Here we collect 10 point defects in crystals that contain aluminium. For each one the table gives the outward shift of the neighbours and gap between filled and empty levels, calculated with PBEsol using VASP.

```json
[
  {"crystal": "Sc4AlN5", "crystal structure": "I4/m", "defect": "N vacancy (next to 1 Al and 5 Sc), cell of 29 atoms", "mean outward shift of neighbours (Å)": 0.07, "gap between filled and empty levels (eV)": 0.000},
  {"crystal": "GaAl3N4", "crystal structure": "P3m1", "defect": "N vacancy (site 4 of 4), cell of 31 atoms", "mean outward shift of neighbours (Å)": -0.04, "gap between filled and empty levels (eV)": 0.000},
  {"crystal": "Al3As2P", "crystal structure": "P3m1", "defect": "As-on-P antisite, cell of 24 atoms", "mean outward shift of neighbours (Å)": 0.06, "gap between filled and empty levels (eV)": 1.178},
  {"crystal": "Al2Ga3InP6", "crystal structure": "Pmm2", "defect": "In-on-Ga antisite (site 2 of 2), cell of 24 atoms", "mean outward shift of neighbours (Å)": 0.14, "gap between filled and empty levels (eV)": 1.295},
  {"crystal": "Al3In2As5", "crystal structure": "R3m", "defect": "Al vacancy (site 1 of 3), cell of 29 atoms", "mean outward shift of neighbours (Å)": -0.55, "gap between filled and empty levels (eV)": 0.000},
  {"crystal": "AlGa5As3P3", "crystal structure": "Pmm2", "defect": "Ga-on-P antisite (site 1 of 3), cell of 24 atoms", "mean outward shift of neighbours (Å)": 0.07, "gap between filled and empty levels (eV)": 0.000},
  {"crystal": "GaAlAs2", "crystal structure": "Cm", "defect": "Al-on-Ga antisite (site 2 of 4), cell of 32 atoms", "mean outward shift of neighbours (Å)": 0.00, "gap between filled and empty levels (eV)": 1.136},
  {"crystal": "InAlSb2", "crystal structure": "P-4m2", "defect": "Sb-on-Al antisite, +1% biaxial strain in the (001) plane, cell of 32 atoms", "mean outward shift of neighbours (Å)": 0.25, "gap between filled and empty levels (eV)": 0.068},
  {"crystal": "Al2GaInP4", "crystal structure": "P3m1", "defect": "In-on-P antisite (next to 3 Ga and 1 In), cell of 32 atoms", "mean outward shift of neighbours (Å)": 0.18, "gap between filled and empty levels (eV)": 0.000},
  {"crystal": "Sc2AlIn2N5", "crystal structure": "Imm2", "defect": "Sc-on-In antisite (site 2 of 2), cell of 30 atoms", "mean outward shift of neighbours (Å)": -0.05, "gap between filled and empty levels (eV)": 1.403}
]
```

Sorting by gap between filled and empty levels does not bring any clear order into outward shift of the neighbours for this set.